Below we give the maximum atomic spin moment and gap between filled and empty levels for 11 point defects in crystals that contain tellurium, as calculated with HSEsol in VASP 6.6.1. The geometries stem from an earlier relaxation at the PBEsol level.

| crystal | crystal structure | defect | max. spin moment of an atom (μB) | gap between filled and empty levels (eV) |
|---|---|---|---|---|
| InTlTe5 | I-4 | Te vacancy (4-fold site), cell of 27 atoms | 0.00 | 0.0 |
| ZnCdTe2 | P3m1 | Bi-doped, cell of 36 atoms | 0.04 | 0.0 |
| AlGaTe2 | – | Si-doped, sheet, cell of 36 atoms | 0.13 | 0.0 |
| BiSbTe3 | – | Mn-doped, sheet, cell of 20 atoms | 4.20 | 0.1 |
| Sb2Te2Se | – | Sb vacancy, sheet, cell of 34 atoms | 0.20 | 0.1 |
| MgZnTe2 | P-4m2 | Au-doped, cell of 32 atoms | 0.15 | 0.3 |
| Na6MnTe4 | P6_3mc | 12.5% Sb | 4.38 | 0.5 |
| Al6Te2Se3S | – | As-doped, sheet, cell of 36 atoms | 0.28 | 1.0 |
| MnTe | Cmc2_1 | N interstitial, cell of 33 atoms | 4.42 | 1.1 |
| CrGeTe3 | – | 16.7% Al, sheet | 3.36 | 1.1 |
| Sr2CuTeO6 | I4/m | 16.7% N | 0.73 | 1.6 |

A larger maximum atomic spin moment mostly goes with a larger gap between filled and empty levels in this set. Mn-doped BiSbTe3 and As-doped Al6Te2Se3S illustrate a departure: the maximum atomic spin moment is 4.20 μB for Mn-doped BiSbTe3 and 0.28 μB for As-doped Al6Te2Se3S, but the gap between filled and empty levels of Mn-doped BiSbTe3 (0.1 eV) is smaller than that of As-doped Al6Te2Se3S (1.0 eV). Another exception involves Sr2CuTeO6 with 16.7% N and Na6MnTe4 with 12.5% Sb. Here Na6MnTe4 with 12.5% Sb shows the larger maximum atomic spin moment, 4.38 μB against 0.73 μB, and nevertheless a smaller gap between filled and empty levels, 0.5 eV against 1.6 eV for Sr2CuTeO6 with 16.7% N.